## Computed band gap, lattice parameter a, formation energy and maximum zone-centre phonon frequency without LO shift for crystals with the zinc-blende structure

The table below lists 7 crystals with the zinc-blende structure with their band gap, lattice parameter a, formation energy and maximum zone-centre phonon frequency without LO shift, all calculated with rSCAN in GPAW.

```
crystal,band gap (eV),a (Å),formation energy (eV/atom),"max. phonon at Γ, no LO shift (cm⁻¹)"
InN,0.000,4.99,-0.080,457
AlP,1.921,5.47,-0.775,440
GaP,1.909,5.48,-0.518,370
ZnSe,1.883,5.65,-0.850,208
InP,1.023,5.89,-0.384,297
CdSe,0.991,6.12,-0.750,163
AlSb,1.484,6.17,-0.295,315
```

The maximum zone-centre phonon frequency without LO shift and the lattice parameter a tend to move in opposite directions in this table. An exception to this is AlSb compared with ZnSe. Its maximum zone-centre phonon frequency without LO shift is higher (315 cm⁻¹ against 208 cm⁻¹), and still its lattice parameter a (6.17 Å) is larger than that of ZnSe (5.65 Å). Replacing one element by the next one down its group decreases the maximum zone-centre phonon frequency without LO shift at each step: AlP 440 cm⁻¹, GaP 370 cm⁻¹, InP 297 cm⁻¹. CdSe sits at the low end with a maximum zone-centre phonon frequency without LO shift of 163 cm⁻¹, and InN at the high end with 457 cm⁻¹.